# Maximum atomic spin moment and density of states near the Fermi level of films with (010) faces

For 9 films with (010) faces, the maximum atomic spin moment and density of states near the Fermi level were calculated with r2SCAN in the unnamed code and collected in the table below. Before these calculations, all structures had been relaxed using PBE.

```
crystal,crystal structure,film,max. spin moment of an atom (μB),DOS within 0.2 eV of the Fermi level (states/eV per atom)
Ni2AgAu(010),C2/m,8.3 Å,0.880,0.7
GdScSi2(010),Amm2,8.3 Å,7.266,0.6
Ti2CuSi(010),–,"7 Å, Cu at the surface",0.676,0.8
TiAl2CoPt2(010),Amm2,3.9 Å,1.163,0.7
TiVO4(010),Cmmm,13.1 Å,0.907,0.3
Fe3Co2B5(010),–,"7 Å, Co at the surface",1.925,0.5
FeB(010),–,"7 Å, Fe at the surface",2.177,0.5
Fe5Co(010),Cmmm,6.0 Å,3.004,0.8
Fe3CoNiPt(010),Amm2,3.7 Å,3.234,1.0
```

GdScSi2(010) showed the largest maximum atomic spin moment in the table (7.266 μB), while the smallest maximum atomic spin moment, 0.676 μB, was found for Ti2CuSi(010). In these data, the maximum atomic spin moment did not follow the density of states near the Fermi level in any recognisable way. A mean maximum atomic spin moment of 0.915 μB was found for the 3 crystals that contain titanium, compared with 3.081 μB for the remainder.